### Calculated mean nearest-neighbour distance, density of states near the Fermi level and work function for films that contain silicon

We consider 12 films that contain silicon. Their mean nearest-neighbour distance, density of states near the Fermi level and work function were computed in VASP at the PBE level and are listed below.

| crystal | crystal structure | film | mean nearest-neighbour distance (Å) | DOS within 0.2 eV of the Fermi level (states/eV per atom) | work function (eV) |
|---|---|---|---|---|---|
| Co2NiSiGe(11-20) | P-6m2 | 5.7 Å | 2.34 | 1.22 | 4.860 |
| TiTa2Si6(001) | C222 | 6.6 Å | 2.58 | 0.98 | 4.142 |
| Ti2Ni2SiGe(100) | Pmn2_1 | 3.7 Å | 2.38 | 0.91 | 4.385 |
| TaSi2(001) | Fddd | 8.7 Å | 2.57 | 0.88 | 4.333 |
| TiTaSiGe(100) | Pmmn | 5.4 Å | 2.56 | 0.84 | 4.183 |
| CoSi2(111) | fluorite | 9.3 Å | 2.31 | 0.67 | 5.181 |
| TiIrSi2(100) | Pmn2_1 | 5.9 Å | 2.47 | 0.62 | 4.634 |
| Ti5Al2Si8(010) | – | 10 Å, Al at the surface | 2.53 | 0.62 | 4.423 |
| TiWSi4(110) | F222 | 4.1 Å | 2.56 | 0.60 | 4.209 |
| CoCuSi2(100) | Pmn2_1 | 3.4 Å | 2.22 | 0.54 | 4.630 |
| NiPdSi2(100) | P2_1 | 13.6 Å | 2.38 | 0.37 | 4.803 |
| TiSi2(001) | Cmcm | 12.5 Å | 2.48 | 0.29 | 4.419 |

Crystals with a larger work function tend to have a smaller mean nearest-neighbour distance. The rule is not strict. Co2NiSiGe(11-20) is an exception. Its work function is larger than that of CoCuSi2(100) (4.860 eV against 4.630 eV). Yet its mean nearest-neighbour distance, 2.34 Å, is larger than that of CoCuSi2(100), 2.22 Å. The mean nearest-neighbour distance spans a range from 2.22 Å for CoCuSi2(100) to 2.58 Å for TiTa2Si6(001).